## Computed mean nearest-neighbour distance and formation energy, crystals of space group C2/m

Calculations with PBEsol in VASP 6.6.1 gave the mean nearest-neighbour distance and formation energy of the 13 crystals of space group C2/m in this table. The mean atomic mass needs no calculation of the crystal. The formula gives it.

```
crystal      mean nearest-neighbour distance (Å)  formation energy (eV/atom)  mean atomic mass (u)
K2NaN9                                      1.57                       -0.22                    19
Hf2SiN3                                     2.04                       -1.23                    71
HfTi2V3N6                                   2.05                       -1.57                    43
Sr2TaRuO6                                   2.10                       -2.60                    55
Ti2NbN3                                     2.11                       -1.71                    38
TaMo3N4                                     2.17                       -0.77                    66
Zr6C5                                       2.26                       -0.92                    55
Ta3Nb4P7                                    2.46                       -0.67                    81
Ta2Co3RhRu2                                 2.63                       -0.24                   105
Ta3W4                                       2.76                       -0.08                   183
Sb4Te3S3                                    2.79                       -0.17                    97
GaIn2Sb2As                                  2.79                        0.00                   103
LiMgAgTe2                                   2.87                       -0.33                    79
```

Crystals with a higher mean atomic mass mostly have a higher formation energy. Hf2SiN3 and K2NaN9 go against it. Although the mean atomic mass of Hf2SiN3 (71 u) is higher than that of K2NaN9 (19 u), its formation energy (-1.23 eV/atom) is lower than the -0.22 eV/atom of K2NaN9. The formation energy ranges from -2.60 eV/atom for Sr2TaRuO6 to 0.00 eV/atom for GaIn2Sb2As.